Computed volume per atom and formation energy, crystals of three elements

We calculate the volume per atom and formation energy of 12 crystals of three elements with PBE, using SIESTA 5.4.2, and collect the results in the table below.

```
crystal,volume per atom (Å³),formation energy (eV/atom)
RbIO4 (F-43m),25.383,-0.3643
Zr4HfS10 (I4/m),20.561,-1.3438
SiGeSn2 (R3m),29.407,0.0724
CuAuO4 (Amm2),11.511,0.1600
Ni5AuSn2 (Amm2),14.019,-0.0213
TiNb5N6 (Cmmm),10.695,-1.3152
Hg2PbP2 (Cmcm),23.738,-0.0554
Cu5AgPt2 (Cmmm),13.687,-0.0655
MnPbO3 (R3c),11.731,-1.5417
LaLuO3 (I4/mcm),14.969,-3.3894
Hg4Se3S (Cm),29.824,-0.3173
Ti2AuPt (P4/mmm),16.259,-0.6252
```

The table places Hg4Se3S at one end of the volume per atom range, with 29.824 Å³, and TiNb5N6 at the other, with 10.695 Å³. Sorting by volume per atom does not bring the formation energy values into any clear order. On average, the volume per atom comes to 13.930 Å³ for the 3 crystals that contain gold and to 19.999 Å³ for the rest. Compare CuAuO4 and MnPbO3: almost equal in volume per atom (11.511 Å³, 11.731 Å³), they part clearly in formation energy (0.1600 eV/atom, −1.5417 eV/atom).